For 19 crystals of three elements, the table shows the volume per atom and density. These were obtained from PET-MAD-S 1.6 calculations in UPET. The mean atomic mass is not a result of the calculations. It follows from the formula.

```json
[
  {"crystal": "ScInAu2", "structure": "Heusler", "volume per atom (Å³)": 19.28, "density (g/cm³)": 11.92, "mean atomic mass (u)": 138.43},
  {"crystal": "HgZnTe2", "structure": "P-4m2", "volume per atom (Å³)": 31.80, "density (g/cm³)": 6.80, "mean atomic mass (u)": 130.29},
  {"crystal": "ZrTa3Si2", "structure": "Pmc2_1", "volume per atom (Å³)": 16.73, "density (g/cm³)": 11.42, "mean atomic mass (u)": 115.04},
  {"crystal": "MgInAg2", "structure": "Heusler", "volume per atom (Å³)": 18.81, "density (g/cm³)": 7.83, "mean atomic mass (u)": 88.72},
  {"crystal": "Al2Ga3Sb5", "structure": "R3m", "volume per atom (Å³)": 29.17, "density (g/cm³)": 4.96, "mean atomic mass (u)": 87.19},
  {"crystal": "AlCuAg2", "structure": "P2/m", "volume per atom (Å³)": 15.16, "density (g/cm³)": 8.39, "mean atomic mass (u)": 76.57},
  {"crystal": "CuBiO2", "structure": "Immm", "volume per atom (Å³)": 16.29, "density (g/cm³)": 7.76, "mean atomic mass (u)": 76.13},
  {"crystal": "LiCd2Ge", "structure": "F-43m", "volume per atom (Å³)": 19.50, "density (g/cm³)": 6.48, "mean atomic mass (u)": 76.10},
  {"crystal": "SiGe2Sn", "structure": "P3m1", "volume per atom (Å³)": 25.08, "density (g/cm³)": 4.84, "mean atomic mass (u)": 73.01},
  {"crystal": "AlInAs2", "structure": "F-43m", "volume per atom (Å³)": 25.57, "density (g/cm³)": 4.73, "mean atomic mass (u)": 72.91},
  {"crystal": "Ga5As3N2", "structure": "I-4m2", "volume per atom (Å³)": 17.64, "density (g/cm³)": 5.66, "mean atomic mass (u)": 60.14},
  {"crystal": "Ti4PdSi", "structure": "P-6m2", "volume per atom (Å³)": 15.63, "density (g/cm³)": 5.77, "mean atomic mass (u)": 54.33},
  {"crystal": "InBP2", "structure": "P-4m2", "volume per atom (Å³)": 17.81, "density (g/cm³)": 4.37, "mean atomic mass (u)": 46.89},
  {"crystal": "ZrTiN2", "structure": "C2", "volume per atom (Å³)": 10.93, "density (g/cm³)": 6.35, "mean atomic mass (u)": 41.78},
  {"crystal": "ScInO3", "structure": "R3c", "volume per atom (Å³)": 12.22, "density (g/cm³)": 5.65, "mean atomic mass (u)": 41.55},
  {"crystal": "MgCuP", "structure": "Pnma", "volume per atom (Å³)": 14.65, "density (g/cm³)": 4.49, "mean atomic mass (u)": 39.61},
  {"crystal": "ZrTiO4", "structure": "Cm", "volume per atom (Å³)": 13.38, "density (g/cm³)": 4.20, "mean atomic mass (u)": 33.85},
  {"crystal": "Al5AsP4", "structure": "I-4", "volume per atom (Å³)": 20.97, "density (g/cm³)": 2.64, "mean atomic mass (u)": 33.37},
  {"crystal": "AlB3N4", "structure": "P3m1", "volume per atom (Å³)": 7.02, "density (g/cm³)": 3.41, "mean atomic mass (u)": 14.43}
]
```

As a tendency, the mean atomic mass is higher in crystals whose density is higher. This does not hold for every pair. Compare ZrTiN2 with SiGe2Sn. The density is higher for ZrTiN2 (6.35 g/cm³) than for SiGe2Sn (4.84 g/cm³). Still, the mean atomic mass of ZrTiN2 is lower, at 41.78 u against 73.01 u. The lower density of SiGe2Sn comes from the room its atoms take up. The volume per atom is 25.08 Å³, against 10.93 Å³ for ZrTiN2. The heavier atoms of SiGe2Sn do not offset this.